Calculated transverse speed of sound, Poisson's ratio, estimated Vickers hardness and density for crystals that contain arsenic

This table lists the transverse speed of sound, Poisson's ratio, estimated Vickers hardness and density of 12 crystals that contain arsenic. The values were calculated with PET-OMat-S in UPET. These results do not prove that the crystals can be made. Some of the crystals exist only on paper.

```
crystal,transverse speed of sound (km/s),Poisson's ratio,estimated Vickers hardness (GPa),density (g/cm³)
Al5GaAsP5 (Pmm2),4.035,0.255,6.9,2.823
Al2B2AsP3 (Amm2),4.748,0.234,10.3,3.036
Al2SbAs (Pmn2_1),2.939,0.253,5.1,3.900
Ga6AsP5 (C222),3.359,0.232,7.2,4.206
Ga5As2P3 (Cm),3.144,0.234,6.7,4.469
AlGa5As5P (Pm),2.938,0.239,6.1,4.649
AlGa2SbAs2 (Imm2),2.671,0.246,5.1,4.696
AlIn2SbAs2 (Imm2),2.305,0.272,4.0,4.925
Ga3In2As4P (I-4m2),2.539,0.258,4.9,5.015
In4SbAs3 (Amm2),2.044,0.285,3.4,5.332
Ga2In4Sb3As3 (Pmn2_1),2.118,0.271,3.6,5.336
GaIn2Sb2As (Pmn2_1),2.074,0.271,3.5,5.361
```

When the transverse speed of sound is higher, the density is usually lower. One exception can be seen when Al2B2AsP3 is compared with Al5GaAsP5. Al2B2AsP3 has the higher transverse speed of sound, 4.748 km/s against 4.035 km/s. But its density is higher, 3.036 g/cm³ against 2.823 g/cm³.

I split the table into two groups. The 5 crystals that contain indium have a mean density of 5.194 g/cm³. For the rest, the mean is 3.968 g/cm³. The highest density in the table belongs to GaIn2Sb2As (5.361 g/cm³). The lowest density belongs to Al5GaAsP5 (2.823 g/cm³).